## Density of states near the Fermi level and work function of films that contain tungsten

The data set covers 11 films that contain tungsten. For each of them the table gives the density of states near the Fermi level and work function, calculated with PBEsol in SIESTA. The geometries were relaxed with PBE in a separate step before I ran these calculations.

```
crystal	crystal structure	film	DOS within 0.2 eV of the Fermi level (states/eV per atom)	work function (eV)
WP(001)	Pnma	6.3 Å	0.834	4.9
Rh3W(0001)	P6_3/mmc	4.4 Å	1.385	5.1
WMoSi4(100)	C2/m	12.2 Å	0.457	4.5
WSi2(101)	I4/mmm	14.9 Å	0.372	5.0
TiW(010)	Cmmm	11.4 Å	1.437	4.1
Ti3WC4(11-20)	R-3m	7.7 Å	0.366	3.8
WGe2(100)	I4/mmm	5.0 Å	0.495	4.6
Tl2WCl6(110)	Fm-3m	10.7 Å	1.242	4.6
WO2(001)	P4_2/mnm	4.1 Å	0.272	3.1
TaW(100)	Cmmm	6.5 Å	1.573	3.4
NbW2(100)	Fmmm	4.8 Å	1.387	3.5
```

Of all the crystals here, TaW(100) has the highest density of states near the Fermi level (1.573 states/eV per atom) and WO2(001) the lowest density of states near the Fermi level (0.272 states/eV per atom). Across this table, the work function shows no clear dependence on the density of states near the Fermi level. With density of states near the Fermi level values of 1.385 states/eV per atom and 1.387 states/eV per atom, Rh3W(0001) and NbW2(100) are almost alike in this respect. Their work function values, 5.1 eV and 3.5 eV, are not.